Below are 6 films with (0001) faces with their surface energy and density of states near the Fermi level, as calculated using FLEUR with PBEsol.

| crystal | crystal structure | film | surface energy (J/m²) | DOS within 0.2 eV of the Fermi level (states/eV per atom) |
|---|---|---|---|---|
| Pd(0001) | hcp | 4.6 Å | 1.579 | 2.209 |
| Lu(0001) | hcp | 8.0 Å | 1.275 | 2.071 |
| Ag(0001) | hcp | 14.1 Å | 1.022 | 0.293 |
| La(0001) | P6_3/mmc | 14.7 Å | 0.772 | 1.591 |
| CuS(0001) | P6_3/mmc | 21.6 Å | 0.705 | 0.249 |
| Na(0001) | hcp | 12.4 Å | 0.231 | 0.498 |

The highest surface energy in the table belongs to Pd(0001) (1.579 J/m²), the lowest to Na(0001) (0.231 J/m²). Crystals with a higher surface energy mostly have a higher density of states near the Fermi level as well, though not in every case. Compare Ag(0001) with La(0001). The surface energy of Ag(0001) is higher (1.022 J/m² against 0.772 J/m²), yet its density of states near the Fermi level (0.293 states/eV per atom) is lower than that of La(0001) (1.591 states/eV per atom).